### Crystals of three elements and their calculated maximum atomic spin moment, degree of spin polarisation near the Fermi level and Fermi velocity

For 11 crystals of three elements, the maximum atomic spin moment, degree of spin polarisation near the Fermi level and Fermi velocity given below were obtained from PBE calculations performed in VASP.

```
crystal            max. spin moment of an atom (μB)  degree of spin polarisation (%)  mean Fermi velocity (×10⁵ m/s)
TaCoW (P3m1)                                   0.88                               15                            3.00
TiAl2Rh (I4/mmm)                               0.88                               79                            2.25
Co2RuSi (Heusler)                              1.46                               53                            2.53
Co2CuAg (P-6m2)                                1.75                               68                            3.21
VCuS2 (P-3m1)                                  1.80                               92                            1.27
Fe2CoPt (Cmmm)                                 2.72                               63                            2.94
CaFeO2 (P4/mmm)                                2.86                               63                            3.55
MnCo2Au (Pmm2)                                 3.46                               66                            2.30
LiMnO2 (R-3m)                                  3.69                               93                            1.43
Mg2MnIn (Heusler)                              3.73                               46                            5.37
MnCuTe2 (P-3m1)                                3.84                               29                            4.92
```

With 5.37 ×10⁵ m/s, Mg2MnIn shows the highest Fermi velocity of the crystals listed, whereas VCuS2 shows the lowest Fermi velocity, 1.27 ×10⁵ m/s. Crystals with a higher degree of spin polarisation near the Fermi level tend to have a lower Fermi velocity. The tendency does not hold for Co2CuAg relative to Co2RuSi: with 68 % against 53 %, Co2CuAg has the higher degree of spin polarisation near the Fermi level, but its Fermi velocity of 3.21 ×10⁵ m/s is higher than that of Co2RuSi, 2.53 ×10⁵ m/s.